Using VASP with optB88-vdW, the effective electron masses were calculated for 6 crystals that contain bismuth, and the table below gives the values. All calculations start from structures relaxed earlier with PBE. No calculation is needed for the mean atomic mass, which is given by the formula.

| crystal | structure | mean atomic mass (u) | electron mass (mₑ) |
|---|---|---|---|
| CsZr2BiO6 | P4/mmm | 62.03 | 0.392 |
| NaZr2BiO6 | P4/mmm | 51.04 | 0.430 |
| RbZr2BiO6 | P4/mmm | 57.29 | 0.432 |
| LiZr2BiO6 | P4/mmm | 49.44 | 0.461 |
| NbBiO5 | Cc | 54.55 | 0.716 |
| TiAlRuBiO6 | R3 | 48.09 | 4.029 |

- Of all the entries, TiAlRuBiO6 reaches the largest effective electron mass and CsZr2BiO6 the smallest effective electron mass, at 4.029 mₑ and 0.392 mₑ respectively.
- In most cases, a crystal with a higher mean atomic mass has a smaller effective electron mass.
- RbZr2BiO6 and NaZr2BiO6 run against this tendency: the mean atomic mass of RbZr2BiO6 is higher (57.29 u against 51.04 u), yet its effective electron mass is larger (0.432 mₑ against 0.430 mₑ).